## Computed density and formation energy across crystals of space group P4mm that contain oxygen

For 10 crystals of space group P4mm that contain oxygen, density and formation energy were calculated with MACE 0.3.16 at the MACE-MPA-0+D3(BJ) level, and the results are collected below. As for the mean atomic mass, it is given by the formula rather than computed.

```
crystal     mean atomic mass (u)  density (g/cm³)  formation energy (eV/atom)
MgSn5O6                     59.5             5.53                      -1.641
KYTaInO6                    52.0             6.38                      -2.700
HfTiPb2O6                   73.7             8.99                      -2.650
MgZrO3                      32.7             3.71                      -2.939
Zn3Sn5O8                    57.4             5.68                      -1.363
CaSn3Pb2O9                  63.6             7.69                      -1.876
AlBiO3                      56.8             7.88                      -2.339
BaSrTi2O6                   41.7             5.53                      -3.354
KLaHfSnO6                   57.1             6.95                      -2.970
ZrTiPb2O6                   64.9             7.81                      -2.574
```

For density, the range runs from 3.71 g/cm³ for MgZrO3 up to 8.99 g/cm³ for HfTiPb2O6. As a rule, a higher mean atomic mass goes along with a higher density in this table.

For MgSn5O6 and AlBiO3, things go the other way: MgSn5O6 leads in mean atomic mass with 59.5 u against 56.8 u, but its density is lower, at 5.53 g/cm³ compared with 7.88 g/cm³. Although its atoms are heavier, MgSn5O6 is the less dense of the two, because they take up more room: 17.9 Å³ per atom against 12.0 Å³ for AlBiO3. Density is mean atomic mass over volume per atom, so this accounts for the difference.